Here I collect 6 silicon vacancies together with their outward shift of the neighbours and maximum shift of a host atom. All values come from my own PBE calculations in GPAW.

| crystal | crystal structure | defect | mean outward shift of neighbours (Å) | max. shift of a host atom (Å) |
|---|---|---|---|---|
| Si3Ge13 | Cm | Si vacancy (site 3 of 3), cell of 31 atoms | -0.24 | 0.49 |
| Si6Ge5Sn | Cm | Si vacancy (site 3 of 6), cell of 23 atoms | -0.24 | 0.50 |
| SiGe | Cm | Si vacancy (site 4 of 5), cell of 29 atoms | -0.55 | 2.19 |
| Si7Ge5 | P3m1 | Si vacancy (site 4 of 7), cell of 47 atoms | -0.10 | 0.44 |
| Si7Ge3 | C2 | Si vacancy (site 3 of 4), cell of 39 atoms | -0.23 | 0.33 |
| Si2GeC | P3m1 | Si vacancy (site 1 of 6), cell of 35 atoms | 0.48 | 0.49 |

If I compare two crystals from the table, the one with the larger maximum shift of a host atom more often than not has the smaller outward shift of the neighbours. Compare the Si vacancy in Si2GeC and the Si vacancy in Si7Ge3. The maximum shift of a host atom is 0.49 Å for the Si vacancy in Si2GeC and 0.33 Å for the Si vacancy in Si7Ge3, the outward shift of the neighbours 0.48 Å and -0.23 Å. Here the crystal with the larger maximum shift of a host atom has the larger outward shift of the neighbours, contrary to the trend. I find the largest maximum shift of a host atom for the Si vacancy in SiGe, at 2.19 Å, and the smallest for the Si vacancy in Si7Ge3, at 0.33 Å.